For this report I calculated the mean nearest-neighbour distance, density and band gap of 14 crystals of space group P2, using PBE+D3(BJ) in GPAW, and the results are gathered in the table below. Unlike the other columns, the mean atomic mass comes straight from the formula rather than from the calculations.

```
crystal	mean nearest-neighbour distance (Å)	density (g/cm³)	band gap (eV)	mean atomic mass (u)
NbSbCl8	2.369	2.9	1.452	49.83
HfTiCl8	2.322	3.3	2.326	51.00
ZrHfCl8	2.388	3.4	3.571	55.33
NbBiCl8	2.399	3.4	1.726	58.55
ZrBr2Cl2	2.471	3.6	2.782	64.39
SeS	2.203	3.9	0.829	55.52
HfTiBr8	2.483	4.7	1.718	86.56
TiSnI8	2.739	5.1	0.461	118.18
HfSnI8	2.797	5.4	0.503	131.24
HfSnF8	1.986	5.5	4.114	44.92
Cu2WSe2S2	2.298	5.7	0.994	76.14
TeSe5	2.489	5.7	0.181	87.08
TeSe	2.608	6.1	0.000	103.29
Ta2InBiSe8	2.618	7.4	0.000	109.79
```

Broadly speaking, the band gap falls as the mean atomic mass rises, though there are some exceptions. One exception concerns ZrBr2Cl2 and NbSbCl8. The mean atomic mass is higher for ZrBr2Cl2 (64.39 u) than for NbSbCl8 (49.83 u), while the band gap of ZrBr2Cl2, at 2.782 eV, is larger than that of NbSbCl8, at 1.452 eV. Although the mean atomic mass of ZrHfCl8 (55.33 u) is very close to that of SeS (55.52 u), the band gap is quite different: 3.571 eV against 0.829 eV.